### Results for point defects in crystals that contain zirconium, distance to the site's neighbours and change in volume per atom

Here are the calculated distance to the site's neighbours and change in volume per atom for 11 point defects in crystals that contain zirconium, obtained with PBE+D3(BJ) in VASP.

```
crystal      crystal structure                      defect  mean distance to neighbours (Å)  change in volume (%)
ZrTiSe2S2                P-3m1  Bi-doped, cell of 24 atoms                           3.0788                   0.2
ZrHfSe2S2                 P3m1  Sb-doped, cell of 24 atoms                           2.9457                   0.2
Zr2HfSeS5                 P3m1  Br-doped, cell of 36 atoms                           2.7794                   0.0
ZrSnSeS3                  P3m1  Bi-doped, cell of 24 atoms                           2.7149                   1.4
Zr2Hf2Se5S3               P3m1                      20% Cl                           2.6554                  -1.8
ZrSnSe2S2                   Pm   P-doped, cell of 24 atoms                           2.6366                  -1.6
ZrTeSe                   P-6m2                      25% As                           2.5962                  -3.5
Zr2HfSe4S2                P3m1   P-doped, cell of 36 atoms                           2.5626                  -1.9
ZrTaSe4                   C2/c                      25% Al                           2.5572                  -0.4
ZrHfNbS6                    Cm                     16.7% P                           2.5221                  -0.4
ZrHf2Se3S3                P3m1   V-doped, cell of 36 atoms                           2.4910                  -2.0
```

On the whole, the change in volume per atom is larger where the distance to the site's neighbours is larger. Compare ZrTeSe with 25% As with ZrHfNbS6 with 16.7% P: distance to the site's neighbours 2.5962 Å against 2.5221 Å, change in volume per atom -3.5 % against -0.4 %. The distance to the site's neighbours of ZrTeSe with 25% As is larger, and still its change in volume per atom is smaller. The change in volume per atom ranges from -3.5 % for ZrTeSe with 25% As to 1.4 % for Bi-doped ZrSnSeS3.